We ran PBE+D3(BJ) calculations in PySCF 2.15.1 for 7 films that contain arsenic, and the table shows the resulting minimum direct gap, ionisation energy and electron affinity. Structure relaxation was done in an earlier step, using PBE.

| crystal | crystal structure | film | minimum direct gap (eV) | ionisation energy (eV) | electron affinity (eV) |
|---|---|---|---|---|---|
| Al6As5P(010) | Cm | 6.0 Å | 0.41 | 5.324 | 4.928 |
| Al5SbAs3P(010) | Imm2 | 8.2 Å | 1.21 | 4.905 | 4.114 |
| AlAs(10-10) | wurtzite | 3.5 Å | 2.60 | 5.524 | 2.987 |
| Al3SbAs2(010) | Imm2 | 18.8 Å | 1.20 | 4.896 | 4.301 |
| Al2GaAsP2(11-20) | P3m1 | 7.9 Å | 1.49 | 5.584 | 4.292 |
| In2SbAs(100) | Pmn2_1 | 6.8 Å | 0.43 | 4.687 | 4.257 |
| Al5As4P(11-20) | R3m | 8.0 Å | 1.48 | 5.526 | 4.288 |

Looking at minimum direct gap and ionisation energy side by side, most crystals with a larger minimum direct gap also show a higher ionisation energy. The trend does not hold for Al3SbAs2(010) and Al6As5P(010). Al3SbAs2(010) has a larger minimum direct gap than Al6As5P(010) (1.20 eV and 0.41 eV). Its ionisation energy of 4.896 eV is still lower than the 5.324 eV of Al6As5P(010). If you sort by minimum direct gap, AlAs(10-10) comes out on top with 2.60 eV, while Al6As5P(010) sits at the bottom with 0.41 eV.